**Crystals that contain rhodium, calculated Debye temperature, shear modulus and maximum zone-centre phonon frequency without LO shift**

Values of Debye temperature, shear modulus and maximum zone-centre phonon frequency without LO shift for 12 crystals that contain rhodium follow. They were calculated with SevenNet-l3i5 in SevenNet 0.13.0.

| crystal | structure | elastic Debye temperature (K) | shear modulus (GPa) | max. phonon at Γ, no LO shift (cm⁻¹) |
|---|---|---|---|---|
| TaPd3Rh5 | Imm2 | 292.75 | 57 | 189.73 |
| Pd3Rh5W | Imm2 | 323.34 | 71 | 203.99 |
| CrPd3Rh5 | Imm2 | 326.87 | 64 | 212.14 |
| CoAu2Rh | C2/m | 220.66 | 40 | 212.56 |
| Co2Rh3Ru | C2/m | 344.45 | 65 | 237.69 |
| CuRh | WC type | 342.79 | 61 | 245.82 |
| AlCu2Rh | P4/mmm | 337.47 | 46 | 295.88 |
| Al3Ni2Rh | P-3m1 | 342.37 | 37 | 316.06 |
| CoNi2Rh | C2/m | 464.18 | 99 | 328.03 |
| Al2CoRh | P4/mmm | 456.67 | 72 | 358.94 |
| Al3CuRh | P-3m1 | 368.49 | 40 | 366.69 |
| ZrRh3B2 | P6/mmm | 388.35 | 67 | 574.81 |

In most cases a crystal with a higher Debye temperature also has a higher maximum zone-centre phonon frequency without LO shift. Pd3Rh5W is an exception: its Debye temperature is higher than that of CoAu2Rh (323.34 K against 220.66 K), yet its maximum zone-centre phonon frequency without LO shift is lower (203.99 cm⁻¹ against 212.56 cm⁻¹). The maximum zone-centre phonon frequency without LO shift is highest for ZrRh3B2 (574.81 cm⁻¹) and lowest for TaPd3Rh5 (189.73 cm⁻¹). Averaged over the 3 crystals that contain palladium, the maximum zone-centre phonon frequency without LO shift is 201.95 cm⁻¹. Over the others it is 326.28 cm⁻¹.